For 9 crystals that contain sulfur, we compute the mean nearest-neighbour distance, elastic constant C33 and elastic constant C12 with PET-MAD-S 1.6, using UPET, and collect the results in the table below.

<table>
<tr><th>crystal</th><th>structure</th><th>mean nearest-neighbour distance (Å)</th><th>C33 (GPa)</th><th>C12 (GPa)</th></tr>
<tr><td>Hg5Se4S</td><td>R3m</td><td>2.65</td><td>73.68</td><td>38</td></tr>
<tr><td>YAgS2</td><td>P-42_1m</td><td>2.64</td><td>103.73</td><td>57</td></tr>
<tr><td>Zn2Hg4Te3S3</td><td>P3m1</td><td>2.58</td><td>94.45</td><td>34</td></tr>
<tr><td>Cd6TeSeS4</td><td>P3m1</td><td>2.57</td><td>84.69</td><td>46</td></tr>
<tr><td>TaRe3Te4S4</td><td>R3m</td><td>2.49</td><td>100.54</td><td>56</td></tr>
<tr><td>BaPd2CS</td><td>P4mm</td><td>2.44</td><td>74.77</td><td>101</td></tr>
<tr><td>ReWS6</td><td>P4/mmm</td><td>2.32</td><td>291.08</td><td>62</td></tr>
<tr><td>Cu3AgGe4P4S4</td><td>R3m</td><td>2.24</td><td>147.48</td><td>49</td></tr>
<tr><td>Be4CdSe2S3</td><td>R3m</td><td>2.16</td><td>178.61</td><td>43</td></tr>
</table>

As a rule, the table shows a smaller mean nearest-neighbour distance for crystals whose elastic constant C33 is higher. The trend breaks for YAgS2 and BaPd2CS. Although the elastic constant C33 of YAgS2 is higher (103.73 GPa, compared with 74.77 GPa for BaPd2CS), the mean nearest-neighbour distance of YAgS2 is larger (2.64 Å, compared with 2.44 Å). Hg5Se4S has the largest mean nearest-neighbour distance in the table (2.65 Å), and Be4CdSe2S3 has the smallest mean nearest-neighbour distance (2.16 Å).